We calculated the minimum direct gaps of 11 crystals of space group P4/mmm that contain selenium with HSE06@PBE in GPAW 26.7.0. The table reports the results. The calculations start from structures relaxed with another method, PBE. No calculation enters the mean atomic mass. It is derived from the formula of each crystal.

```
crystal,mean atomic mass (u),minimum direct gap (eV)
BaSrSeO,80.0,3.25
Li4PbSe2I2,71.9,1.46
Hf2SeSCl4,76.2,2.00
Pb6TeSe2S3,135.4,0.42
BaCaSeO,68.1,3.25
CaPbSe2,101.3,1.13
Pb2SeS,131.4,0.70
Li6Se2ICl,36.2,4.41
Hf2SeSF4,68.0,2.29
Ba3ZnP2Se,88.3,1.48
SrLi4Se2Br2,48.1,3.70
```

- The minimum direct gap ranges from 0.42 eV for Pb6TeSe2S3 to 4.41 eV for Li6Se2ICl.
- The minimum direct gap and the mean atomic mass broadly run in opposite directions.
- The tendency does not hold for BaSrSeO and Li4PbSe2I2. Although the minimum direct gap is larger for BaSrSeO, at 3.25 eV compared with 1.46 eV, its mean atomic mass of 80.0 u is higher than the 71.9 u of Li4PbSe2I2.
- Of the crystals in the table, 4 contain lead. Their minimum direct gap averages 0.93 eV, against 2.91 eV for the others.